Table of electron affinity and band gap for films that contain cadmium

This table holds calculated values of the electron affinity and band gap for 14 films that contain cadmium. The calculations were done in GPAW at the PBE0@PBE level. The crystal structures used here had been relaxed beforehand with PBE.

```
crystal           crystal structure                     film  electron affinity (eV)  band gap (eV)
Cd2As2O7(110)                  C2/m                    5.6 Å                   4.773          4.457
MgCdTe2(11-20)                  R3m                   13.9 Å                   3.358          3.030
ZrCdSeC(11-20)                 P3m1                    6.0 Å                   1.814          2.433
CdZnS2(11-20)                   R3m                    6.0 Å                   3.356          3.731
Zn2CdSe3(010)                  Imm2                   12.5 Å                   3.868          2.880
Zn3CdO4(10-10)                    –  11 Å, Cd at the surface                   4.247          2.625
BeCdTeSe(11-20)                P3m1                   12.5 Å                   3.355          2.985
Cd2TeSe(11-20)                 P3m1                    4.5 Å                   3.032          3.594
CdHgS2(11-20)                   R3m                    6.3 Å                   3.948          2.813
Li2ZnCdP2(11-20)                R3m                    6.3 Å                   2.957          2.202
CdSe2(001)                     Pa-3                   10.1 Å                   3.780          2.038
MgZnCdTe3(11-20)               P3m1                    4.5 Å                   2.738          3.763
Cd2TeS(11-20)                   R3m                    6.7 Å                   3.526          2.909
Cd4SeS3(010)                     Cm                    6.4 Å                   3.543          3.482
```

In this table, the electron affinity and the band gap show no clear relation to each other. The largest band gap in the table belongs to Cd2As2O7(110) (4.457 eV). The smallest band gap belongs to CdSe2(001) (2.038 eV).